### Computed values of band gap, ionisation energy and electron affinity for films that contain fluorine

Listed below are the calculated band gap, ionisation energy and electron affinity of 6 films that contain fluorine. All values come from LDA calculations carried out in CP2K 2026.2. The structures entering these calculations were taken from an earlier relaxation with PBE.

```
crystal,crystal structure,film,band gap (eV),ionisation energy (eV),electron affinity (eV)
K2MgMnF6(110),C2/m,6.2 Å,2.120,4.225,2.10
Na4H3F(110),P4/mmm,7.2 Å,3.336,4.579,1.24
LaOF(110),half-Heusler,8.2 Å,4.004,5.228,1.22
CsRbGeF6(110),F-43m,9.5 Å,5.648,8.424,2.78
CaZnF4(001),I4_1/a,5.6 Å,4.882,8.595,3.71
MgZnF4(100),P-42_1m,7.1 Å,4.346,9.292,4.95
```

On the whole, a larger electron affinity goes together with a higher ionisation energy in this table. The tendency does not hold for every pair. For K2MgMnF6(110), the electron affinity is larger than for LaOF(110) (2.10 eV and 1.22 eV), but the ionisation energy is lower (4.225 eV and 5.228 eV).